The table below lists the minimum direct gaps of 7 crystals that contain caesium, calculated with HSE06@PBE in GPAW 26.7.0. The crystal structures had been relaxed beforehand with PBE, a different method from the one used here. No calculation is needed for the mean atomic mass, which is fixed by the formula of each crystal.

```
crystal             mean atomic mass (u)  minimum direct gap (eV)
CsCaIBr2 (Pmma)                     91.9                    4.736
Cs3NbO8 (I-42m)                     51.6                    5.260
Cs3Sb2Br9 (P-3m1)                   97.2                    2.596
Cs3Sb2Cl9 (P-3m1)                   68.7                    3.203
Cs3Sb2I9 (P-3m1)                   127.5                    2.041
Cs4TaBiF12 (P-3m1)                  63.9                    4.668
Cs3Ag2Cl5 (P4/mmm)                  79.2                    3.750
```

In terms of minimum direct gap, Cs3NbO8 comes out on top with 5.260 eV, and Cs3Sb2I9 at the bottom with 2.041 eV. A larger minimum direct gap mostly goes together with a lower mean atomic mass in this table. A counterexample is given by CsCaIBr2 and Cs3Sb2Cl9. Although CsCaIBr2 has the larger minimum direct gap (4.736 eV against 3.203 eV), a higher mean atomic mass is obtained for it (91.9 u against 68.7 u). Of the crystals listed, 3 contain antimony. Their mean minimum direct gap is 2.613 eV, against 4.604 eV for the remainder.